## Table of density and band gap for crystals that contain sulfur

The table covers 8 crystals that contain sulfur. Each row gives the density and band gap as calculated with PBEsol in VASP.

| crystal | density (g/cm³) | band gap (eV) |
|---|---|---|
| NaSnS2 (R-3m) | 3.945 | 0.00 |
| Hg5Te2Se2S (Imm2) | 7.901 | 0.00 |
| WMoS4 (Cmmm) | 6.282 | 0.00 |
| CdHg3S4 (R3m) | 6.899 | 0.00 |
| Pb3Se2S (I4/mmm) | 8.162 | 0.15 |
| Cd3PbS4 (Amm2) | 5.181 | 0.52 |
| CrCuS2 (R-3m) | 4.239 | 0.63 |
| HfPbSO2 (Pmm2) | 8.764 | 1.33 |

For the 3 crystals that contain lead, the mean band gap comes to 0.67 eV, compared with 0.13 eV for all other entries. There is no clear trend between the density and the band gap here.

Measured band gaps are usually larger than those calculated with PBEsol.